**Crystals of space group P3m1 that contain phosphorus: basal-plane product of resistivity and mean free path, formation energy and lattice parameter a**

Below are 8 crystals of space group P3m1 that contain phosphorus. For each one the basal-plane product of resistivity and mean free path, formation energy and lattice parameter a were calculated with r2SCAN, using the unnamed code. These calculations do not show whether all of these crystals can be made. Some exist only on paper.

```
crystal   basal-plane product of resistivity and mean free path (×10⁻¹⁶ Ω m²)  formation energy (eV/atom)  a (Å)
HfTiPC                                                                 12.156                       −0.95   3.30
TaWMoP3                                                                14.614                       −0.70   3.26
TaVMoP3                                                                16.021                       −0.85   3.24
TaNbMoP3                                                               17.147                       −0.92   3.30
TiTaMoP3                                                               33.541                       −0.95   3.27
Al3PN2                                                                 60.293                       −0.99   3.31
In3PN2                                                                 66.092                       −0.02   3.72
Ga3PN2                                                                 68.739                       −0.35   3.39
```

The basal-plane product of resistivity and mean free path and the lattice parameter a mostly rise together. A crystal with a larger basal-plane product of resistivity and mean free path usually has a larger lattice parameter a. The trend has exceptions. One is TaVMoP3. Its basal-plane product of resistivity and mean free path is 16.021 ×10⁻¹⁶ Ω m², above the 12.156 ×10⁻¹⁶ Ω m² of HfTiPC. But its lattice parameter a, 3.24 Å, is smaller than the 3.30 Å of HfTiPC.